### Distance to the site's neighbours and change in volume per atom of point defects in crystals that contain gold

All distance to the site's neighbours and change in volume per atom values in the following table come from SevenNet-0 calculations in SevenNet 0.13.0. The table covers 17 point defects in crystals that contain gold.

```json
[
  {"crystal": "Cs4AgAu3O4", "crystal structure": "Fmm2", "defect": "Pb-doped, cell of 36 atoms", "mean distance to neighbours (Å)": 2.196, "change in volume (%)": 0.765},
  {"crystal": "LaAuGe", "crystal structure": "P6_3mc", "defect": "12.5% Al", "mean distance to neighbours (Å)": 2.558, "change in volume (%)": -0.341},
  {"crystal": "LiGaAu", "crystal structure": "half-Heusler", "defect": "6.25% Cu", "mean distance to neighbours (Å)": 2.659, "change in volume (%)": -0.586},
  {"crystal": "Sr2AlGa3Au4", "crystal structure": "C222", "defect": "Ag-doped, cell of 30 atoms", "mean distance to neighbours (Å)": 2.698, "change in volume (%)": 0.422},
  {"crystal": "Ni2CuAuSn4", "crystal structure": "P2/m", "defect": "Li-doped, cell of 32 atoms", "mean distance to neighbours (Å)": 2.701, "change in volume (%)": 1.238},
  {"crystal": "GaAu", "crystal structure": "Pnma", "defect": "12.5% Si", "mean distance to neighbours (Å)": 2.732, "change in volume (%)": -0.216},
  {"crystal": "AuSn", "crystal structure": "NiAs type", "defect": "Ta-doped, cell of 32 atoms", "mean distance to neighbours (Å)": 2.742, "change in volume (%)": -1.267},
  {"crystal": "LaAl3Au", "crystal structure": "I4mm", "defect": "In-doped, cell of 25 atoms", "mean distance to neighbours (Å)": 2.772, "change in volume (%)": 1.434},
  {"crystal": "Li2GaAu", "crystal structure": "F-43m", "defect": "Cd-doped, cell of 32 atoms", "mean distance to neighbours (Å)": 2.798, "change in volume (%)": 1.612},
  {"crystal": "AuPdSn2", "crystal structure": "P-3m1", "defect": "Ga-doped, cell of 36 atoms", "mean distance to neighbours (Å)": 2.879, "change in volume (%)": 1.047},
  {"crystal": "InAuSb2", "crystal structure": "P3m1", "defect": "Hg-doped, cell of 36 atoms", "mean distance to neighbours (Å)": 2.887, "change in volume (%)": 0.927},
  {"crystal": "Au", "crystal structure": "I4/mmm", "defect": "Ga-doped, cell of 36 atoms", "mean distance to neighbours (Å)": 2.923, "change in volume (%)": -0.129},
  {"crystal": "CuAuSn2", "crystal structure": "P3m1", "defect": "5.56% Bi", "mean distance to neighbours (Å)": 2.935, "change in volume (%)": 0.814},
  {"crystal": "LaInAu", "crystal structure": "P-62m", "defect": "Cu-doped, cell of 27 atoms", "mean distance to neighbours (Å)": 2.971, "change in volume (%)": -0.942},
  {"crystal": "Li4GaAu2Pb", "crystal structure": "R3m", "defect": "Sn-doped, cell of 32 atoms", "mean distance to neighbours (Å)": 3.017, "change in volume (%)": -1.308},
  {"crystal": "Nb3Au2", "crystal structure": "I4/mmm", "defect": "Pt-doped, cell of 25 atoms", "mean distance to neighbours (Å)": 3.048, "change in volume (%)": -0.534},
  {"crystal": "La2AuPt", "crystal structure": "Amm2", "defect": "12.5% Sr", "mean distance to neighbours (Å)": 3.245, "change in volume (%)": 0.460}
]
```

In this table, change in volume per atom and distance to the site's neighbours are not related in any clear way.